# Density of states near the Fermi level, lattice parameter a and Fermi velocity across a set of crystals with the antifluorite structure

Calculated with optB88-vdW in VASP, the density of states near the Fermi level, lattice parameter a and Fermi velocity of 8 crystals with the antifluorite structure are collected in the table below. The column of mean atomic mass needs no calculation, since it follows from the formula.

| crystal | mean atomic mass (u) | DOS within 0.2 eV of the Fermi level (states/eV per atom) | a (Å) | mean Fermi velocity (×10⁵ m/s) |
|---|---|---|---|---|
| Al2Pt | 83.01 | 0.40 | 5.941 | 9.91 |
| Ga2Au | 112.14 | 0.33 | 6.215 | 11.08 |
| Mg2Pt | 81.23 | 0.29 | 6.249 | 9.71 |
| Al2Co | 37.63 | 0.63 | 5.644 | 5.64 |
| In2Pt | 141.57 | 0.41 | 6.473 | 10.70 |
| Ga2Pt | 111.51 | 0.45 | 6.015 | 9.24 |
| Al2Au | 83.64 | 0.31 | 6.055 | 10.86 |
| Cu2O | 47.70 | 1.42 | 5.155 | 1.05 |

The Fermi velocity and the mean atomic mass tend to rise together: crystals with a higher Fermi velocity mostly show a higher mean atomic mass. Compare Al2Pt and Ga2Pt. Although the Fermi velocity of Al2Pt is higher (9.91 ×10⁵ m/s against 9.24 ×10⁵ m/s), its mean atomic mass (83.01 u) is lower than the 111.51 u of Ga2Pt. Among these crystals, Ga2Au has the highest Fermi velocity, at 11.08 ×10⁵ m/s, while Cu2O has the lowest, at 1.05 ×10⁵ m/s. With a Fermi velocity of 10.70 ×10⁵ m/s for In2Pt and 10.86 ×10⁵ m/s for Al2Au, the two are almost alike in this respect, while their mean atomic masses of 141.57 u and 83.64 u differ clearly. For Al2Pt 9.91 ×10⁵ m/s, Ga2Pt 9.24 ×10⁵ m/s, In2Pt 10.70 ×10⁵ m/s, which differ only in one element taken further down its group, the Fermi velocity shows no steady trend.